Values of Fermi velocity, formation energy and mean nearest-neighbour distance for crystals that contain tellurium

For 6 crystals that contain tellurium, the table gives the Fermi velocity, formation energy and mean nearest-neighbour distance, all calculated in VASP at the r2SCAN level.

```
crystal,structure,mean Fermi velocity (×10⁵ m/s),formation energy (eV/atom),mean nearest-neighbour distance (Å)
Pt2TeSe,P4/mmm,11.196,-0.104,2.70
GaAgTe2,P3m1,4.630,-0.141,2.76
HgSnTeS,Pmm2,5.896,-0.180,2.75
Zn2TeSe,R-3m,5.826,-0.353,2.73
Cd2TeSe,R-3m,4.139,-0.498,2.91
TiTe,WC type,2.030,-0.718,2.80
```

Crystals with a higher Fermi velocity tend to have a higher formation energy as well. HgSnTeS and GaAgTe2 go against the trend. With 5.896 ×10⁵ m/s against 4.630 ×10⁵ m/s, HgSnTeS has the higher Fermi velocity, yet its formation energy of -0.180 eV/atom is lower than the -0.141 eV/atom of GaAgTe2. Among these, Pt2TeSe has the highest formation energy (-0.104 eV/atom) and TiTe has the lowest formation energy (-0.718 eV/atom).